In this example we computed the distance to the site's neighbours, gap between filled and empty levels and substitution energy of 10 point defects in crystals that contain oxygen. Every calculation used r2SCAN+rVV10 and was run in the unnamed code.

| crystal | crystal structure | defect | mean distance to neighbours (Å) | gap between filled and empty levels (eV) | substitution energy (eV) |
|---|---|---|---|---|---|
| Ca2SiO4 | I4/mmm | Se-doped, cell of 35 atoms | 2.30 | 4.5 | 8.24 |
| NbVO5 | Cm | Sn-doped, cell of 28 atoms | 2.03 | 0.0 | 6.34 |
| LiNbO3 | R3c | Ag-doped, cell of 40 atoms | 2.44 | 2.8 | 4.17 |
| BiFeO3 | R3c | Te-doped, cell of 30 atoms | 2.24 | 0.0 | 2.10 |
| Bi2TeO2 | I4/mmm | Sb-doped, cell of 25 atoms | 3.73 | 0.0 | 1.63 |
| MgGa2O4 | Imma | In-doped, cell of 56 atoms | 2.03 | 3.3 | 1.06 |
| PbO | Pbcm | Ga-doped, cell of 32 atoms | 2.04 | 1.2 | 0.36 |
| Cu2O | Pn-3m | In-doped, cell of 48 atoms | 2.33 | 0.8 | 0.16 |
| Ba3HfTi2O9 | Pmm2 | Sr-doped, cell of 30 atoms | 2.85 | 2.6 | 0.05 |
| PbO2 | Pa-3 | Ga-doped, cell of 24 atoms | 2.03 | 0.0 | −0.21 |

We compared In-doped MgGa2O4 and Ga-doped PbO, which had nearly the same distance to the site's neighbours: 2.03 Å and 2.04 Å. Their gap between filled and empty levels came out clearly different, at 3.3 eV and 1.2 eV. We also compared the distance to the site's neighbours with the gap between filled and empty levels, but in this table the two showed no clear relation.